The table below has 11 crystals that contain titanium in it. The columns are density of states near the Fermi level, volume per atom and Fermi velocity. None of it is measured. It all comes from PBEsol runs in CP2K.

```
crystal   structure  DOS within 0.2 eV of the Fermi level (states/eV per atom)  volume per atom (Å³)  mean Fermi velocity (×10⁵ m/s)
Ti3Mn    Cu3Au type                                                       1.63                15.516                             2.8
Ti2CoCu      P4/mmm                                                       1.30                13.331                             2.5
Ti2ZnNi      P4/mmm                                                       1.22                14.067                             2.0
TiTaW2      Heusler                                                       1.14                16.055                             5.5
TiVN2          Pmm2                                                       0.77                 8.970                             2.2
TiWSiC          R3m                                                       0.74                12.823                             4.0
NaTiS2         R-3m                                                       0.61                17.761                             3.1
TiTaSi2        R-3m                                                       0.60                16.320                             4.1
ZrTiN2       P4/mmm                                                       0.41                10.727                             7.4
Ti2SiGe        C222                                                       0.39                16.243                             3.7
TiFe      CsCl type                                                       0.29                12.440                             4.2
```

What about the density of states near the Fermi level and the volume per atom? In this table I don't see a clear link between them.